The following table contains calculated values of band gaps for 11 crystals with the zinc-blende structure. The calculations were carried out in Elk with PBEsol+SOC. The crystal structures used here had been relaxed beforehand with a different method, PBE. The mean atomic mass in the table is not a result of the calculations. It follows directly from the formula.

| crystal | band gap (eV) | mean atomic mass (u) |
|---|---|---|
| AlP | 1.472 | 29.0 |
| AlN | 3.175 | 20.5 |
| GePb | 0.000 | 139.9 |
| GeSn | 0.000 | 95.7 |
| GaBi | 0.000 | 139.4 |
| InAs | 0.000 | 94.9 |
| TiGe | 0.171 | 60.2 |
| SiGe | 0.469 | 50.4 |
| SiPb | 0.000 | 117.6 |
| GaP | 1.452 | 50.3 |
| AlAs | 1.293 | 51.0 |

A single element is replaced by the next one down its group in the series AlN 3.175 eV, AlP 1.472 eV, AlAs 1.293 eV. At each step, the band gap falls. A higher mean atomic mass mostly goes with a smaller band gap in this table, but not in every case. The trend does not hold everywhere. Compared with SiGe, AlAs has a higher mean atomic mass (51.0 u against 50.4 u), but its band gap is larger (1.293 eV against 0.469 eV). The table can be split into the 3 crystals that contain aluminium and the rest. The mean band gap is 1.980 eV for the first group and 0.262 eV for the second.